For 15 crystals of two elements, the table shows densities of states near the Fermi level. These are results of LDA calculations run in CP2K 2026.2. The structures used here were relaxed in advance at the r2SCAN level. Mean atomic mass is not a calculated result. It follows from the formula.

\begin{tabular}{lrrr}
\hline
crystal & structure & DOS within 0.2 eV of the Fermi level (states/eV per atom) & mean atomic mass (u) \\
\hline
Si5C & I-4m2 & 0.04 & 25.4 \\
TiAl2 & Pmmn & 0.71 & 33.9 \\
TiSi2 & Cmcm & 0.26 & 34.7 \\
NiSi & Pnma & 0.28 & 43.4 \\
Al3Fe4 & I4/mmm & 0.54 & 43.5 \\
ZrC & rock salt & 0.15 & 51.6 \\
AlCu3 & Pmmn & 0.31 & 54.4 \\
CoGe2 & rutile & 0.49 & 68.1 \\
Sc2Sb & P4/nmm & 0.90 & 70.6 \\
LaCu5 & P6/mmm & 0.68 & 76.1 \\
Zr2Fe & I4/mcm & 1.00 & 79.4 \\
MoAs & P6\_3/mmc & 0.51 & 85.4 \\
ZnAg3 & P6\_3/mmc & 0.26 & 97.2 \\
YIn3 & Cu3Au type & 0.46 & 108.3 \\
InAg & Pm & 0.31 & 111.3 \\
\hline
\end{tabular}

Of the crystals listed, Zr2Fe has the highest density of states near the Fermi level (1.00 states/eV per atom). The lowest belongs to Si5C (0.04 states/eV per atom). No clear pattern links the density of states near the Fermi level to the mean atomic mass among these crystals. Among the crystals, the 3 that contain silicon average 0.19 states/eV per atom in density of states near the Fermi level. The others average 0.53 states/eV per atom.